Computed density, formation energy and mean nearest-neighbour distance for crystals that contain ruthenium

This table holds density, formation energy and mean nearest-neighbour distance for 12 crystals that contain ruthenium, all calculated in UPET at the PET-OMat-S level.

\begin{tabular}{lrrrr}
\hline
crystal & structure & density (g/cm³) & formation energy (eV/atom) & mean nearest-neighbour distance (Å) \\
\hline
TiAlRhRu & P4mm & 8.2 & -0.8910 & 2.6220 \\
Pt2Ru2Si3Ge & Pm & 10.5 & -0.5804 & 2.4469 \\
Ni2IrRuSi4 & Pm & 8.2 & -0.5449 & 2.3629 \\
YRu2ReSi2 & Cmmm & 9.0 & -0.5023 & 2.5675 \\
Hf3Ru3BiAs2 & P3 & 12.4 & -0.4810 & 2.6342 \\
RuTeSe & P2\_13 & 8.4 & -0.3574 & 2.5757 \\
AlRu3 & Immm & 10.0 & -0.1354 & 2.5306 \\
TiNiRuW & F-43m & 11.4 & -0.0916 & 2.6484 \\
Pt2Ru & Immm & 18.2 & 0.0162 & 2.7220 \\
Ru3Mo & P-6m2 & 11.6 & 0.0437 & 2.6815 \\
PdRu4Si & P-6m2 & 10.7 & 0.1717 & 2.5030 \\
NiAg2PtRu4 & P4/mmm & 12.2 & 0.6238 & 2.6404 \\
\hline
\end{tabular}

In most pairs of crystals, the one with the higher density also has the higher formation energy. Hf3Ru3BiAs2 and PdRu4Si break the pattern. Density: 12.4 g/cm³ for Hf3Ru3BiAs2, 10.7 g/cm³ for PdRu4Si. Formation energy: −0.4810 eV/atom for Hf3Ru3BiAs2, 0.1717 eV/atom for PdRu4Si, so the formation energy of Hf3Ru3BiAs2 is lower.